### Overview of point defects in crystals that contain chromium with calculated change in volume per atom and maximum atomic spin moment

Below are 9 point defects in crystals that contain chromium, each with its change in volume per atom and maximum atomic spin moment as calculated with PBEsol in Quantum ESPRESSO 7.5.

| crystal | crystal structure | defect | change in volume (%) | max. spin moment of an atom (μB) |
|---|---|---|---|---|
| Cs2CrS2 | Ibam | 12.5% Br | 3.763 | 3.3 |
| Ti3CrN4 | Pm-3m | Bi-doped, cell of 32 atoms | 5.331 | 1.9 |
| ZrCrO3 | Pnma | 8.33% N | −5.764 | 2.7 |
| CrAsBr | R3m | 6.25% Si | 0.351 | 2.3 |
| KCr2TlF6 | Fm-3m | Pb-doped, cell of 40 atoms | 0.874 | 3.2 |
| HfCr3N4 | Pm-3m | Nb-doped, cell of 32 atoms | 0.864 | 2.3 |
| Cr2CuSe4 | spinel | Zn-doped, cell of 28 atoms | 1.480 | 2.7 |
| TaNbCr4 | F-43m | Mn-doped, cell of 24 atoms | −1.372 | 3.0 |
| Mn2CrO4 | C2/c | Cl-doped, cell of 28 atoms | 3.973 | 3.6 |

Across these crystals, knowing the maximum atomic spin moment tells little about the change in volume per atom. The change in volume per atom ranges from −5.764 % for ZrCrO3 with 8.33% N to 5.331 % for Bi-doped Ti3CrN4.